Point defects in crystals that contain gallium, calculated density of states near the Fermi level and defect formation energy

Using VASP 6.6.1 with PBEsol, we computed the density of states near the Fermi level and defect formation energy of 11 point defects in crystals that contain gallium. The table gives the values.

```
crystal     crystal structure                                                      defect  DOS within 0.4 eV of the Fermi level (states/eV per atom)  defect formation energy (eV)
GaMo3                   Pm-3n                                Ga vacancy, cell of 31 atoms                                                       0.47                         3.667
Nb4GaSe8                F-43m                                Nb vacancy, cell of 25 atoms                                                       0.52                         3.174
Ti4Al3Ga                 Cmmm  Al vacancy (next to 3 Al, 1 Ga and 8 Ti), cell of 31 atoms                                                       0.89                         2.755
LiGa2Pd               Heusler                                Pd vacancy, cell of 31 atoms                                                       0.26                         2.338
Ga2InBi2Sb               P3m1                                Sb vacancy, cell of 23 atoms                                                       0.31                         1.959
Ga3Bi2As                 Imm2                         Ga-on-As antisite, cell of 30 atoms                                                       0.20                         1.034
Ga2AsN                    R3m                         Ga-on-As antisite, cell of 28 atoms                                                       0.18                         0.820
SrGa2                  P6/mmm                                Ga vacancy, cell of 23 atoms                                                       0.47                         0.814
Al4Ga                    C2/m                                Ga vacancy, cell of 34 atoms                                                       0.40                         0.648
K2Mg3Ga3                  R3m  Mg-on-Ga antisite (next to 4 Ga and 4 K), cell of 32 atoms                                                       0.30                        −0.047
LaGa2                  P6/mmm                            O interstitial, cell of 25 atoms                                                       0.48                        −3.835
```

Sorting the crystals by density of states near the Fermi level did not bring the defect formation energy into any clear order. The highest defect formation energy in the table was found for the Ga vacancy in GaMo3, at 3.667 eV. The lowest defect formation energy was that of the O interstitial in LaGa2, at −3.835 eV. All defects were treated as neutral. Their energies refer to atoms exchanged with the pure elements.